Computed volume per atom, minimum optical phonon frequency and maximum zone-centre phonon frequency without LO shift for a set of crystals of space group I-42m that contain oxygen

This entry collects volume per atom, minimum optical phonon frequency and maximum zone-centre phonon frequency without LO shift for 9 crystals of space group I-42m that contain oxygen. The values come from MACE-MPA-0 calculations carried out in MACE.

```
crystal    volume per atom (Å³)  min. optical phonon at Γ (cm⁻¹)  max. phonon at Γ, no LO shift (cm⁻¹)
ScAl2GaO6                  9.60                             −318                                1006.9
CaZr2PbO6                 14.11                             −132                                 762.9
TiAl2PbO6                 10.45                             −309                                 737.8
HfTiSn2O8                 11.38                             −105                                 727.9
NaLaSn2O6                 13.27                             −138                                 717.0
Zr2HfSnO8                 11.70                               35                                 695.7
CaSn2PbO6                 13.45                             −135                                 689.0
Al2SnPbO6                 10.93                             −240                                 682.6
BaNbAl2O6                 11.08                             −285                                 672.1
```

There is a broad tendency for the volume per atom and the minimum optical phonon frequency to rise together, with some exceptions. CaZr2PbO6 does not follow this pattern: its volume per atom is larger than that of Zr2HfSnO8 (14.11 Å³ against 11.70 Å³), yet its minimum optical phonon frequency is lower (−132 cm⁻¹ against 35 cm⁻¹). The volume per atom is largest for CaZr2PbO6, at 14.11 Å³, and smallest for ScAl2GaO6, at 9.60 Å³.

A negative value in this table denotes an imaginary frequency, which indicates that the structure is not stable in this form.